### Calculated elastic constant C11 and transverse speed of sound for crystals of space group P-6m2

Below are the elastic constant C11 and transverse speed of sound of 17 crystals of space group P-6m2. The calculations used PET-OMat-S as implemented in UPET 0.3.1. The mean atomic mass is not a calculated result. It follows directly from the formula.

| crystal | C11 (GPa) | mean atomic mass (u) | transverse speed of sound (km/s) |
|---|---|---|---|
| Ni2SeS | 154.38 | 57.10 | 1.576 |
| Ni2BiAs | 144.97 | 100.32 | 1.691 |
| InNi4Ge | 232.62 | 70.37 | 1.886 |
| La2Co2I | 93.83 | 104.52 | 1.914 |
| SrCdGe | 91.45 | 90.89 | 2.034 |
| CoAg2Sn2 | 143.68 | 102.42 | 2.099 |
| Ni2CuMo | 228.72 | 69.22 | 2.238 |
| AlCu2Ag | 154.28 | 65.49 | 2.257 |
| Ni3Ge2 | 237.16 | 64.27 | 2.478 |
| NiRh5 | 379.02 | 95.54 | 2.685 |
| W5Mo2N7 | 588.73 | 86.37 | 3.097 |
| MnIn2FeO6 | 233.60 | 43.64 | 3.225 |
| Fe3Pd | 318.63 | 68.49 | 3.370 |
| RhRu3 | 508.61 | 101.53 | 3.554 |
| TiCo6Si2Ge4 | 299.02 | 57.55 | 3.754 |
| HfTi3AlN3 | 346.09 | 48.89 | 4.368 |
| NbMo3N4 | 578.26 | 54.60 | 4.928 |

Crystals with a higher transverse speed of sound mostly have a higher elastic constant C11 as well. SrCdGe and Ni2SeS go against this tendency. SrCdGe has the higher transverse speed of sound (2.034 km/s against 1.576 km/s), yet its elastic constant C11 is lower: 91.45 GPa against 154.38 GPa. The 3 crystals that contain nitrogen have a mean elastic constant C11 of 504.36 GPa, the others a mean of 230.00 GPa.